Computed bulk modulus and shear modulus of crystals that contain silicon

This table holds the bulk modulus and shear modulus that I calculated for 10 crystals that contain silicon. The calculations were done with GFN1-xTB in tblite.

| crystal | structure | bulk modulus (GPa) | shear modulus (GPa) |
|---|---|---|---|
| Si7GeSnC7 | P3m1 | 173 | 93.41 |
| Si2Ge3Sn6Pb | C2 | 52 | 19.12 |
| Si3Ge3PbC | Pmm2 | 82 | 37.95 |
| Si4GeSnC2 | P3m1 | 98 | 39.17 |
| SiGe5C2 | P-42m | 97 | 45.91 |
| Si5PbC6 | Cm | 186 | 117.37 |
| Si3Ge2Sn3 | R3m | 63 | 23.45 |
| SiC | I2_12_12_1 | 198 | 85.54 |
| Si5Ge2Sn | Pm | 78 | 36.00 |
| Si2Sn | Imma | 79 | 29.30 |

- Of all the crystals, Si5PbC6 has the highest shear modulus, at 117.37 GPa, and Si2Ge3Sn6Pb has the lowest, at 19.12 GPa.
- As a rule, the shear modulus is higher where the bulk modulus is higher, though not in every case.
- This does not hold for Si4GeSnC2 and SiGe5C2. Although Si4GeSnC2 has the higher bulk modulus (98 GPa against 97 GPa), its shear modulus of 39.17 GPa is lower than that of SiGe5C2, 45.91 GPa.
- For the 6 crystals that contain carbon, the shear modulus averages 69.89 GPa. For all other crystals in the table it averages 26.97 GPa.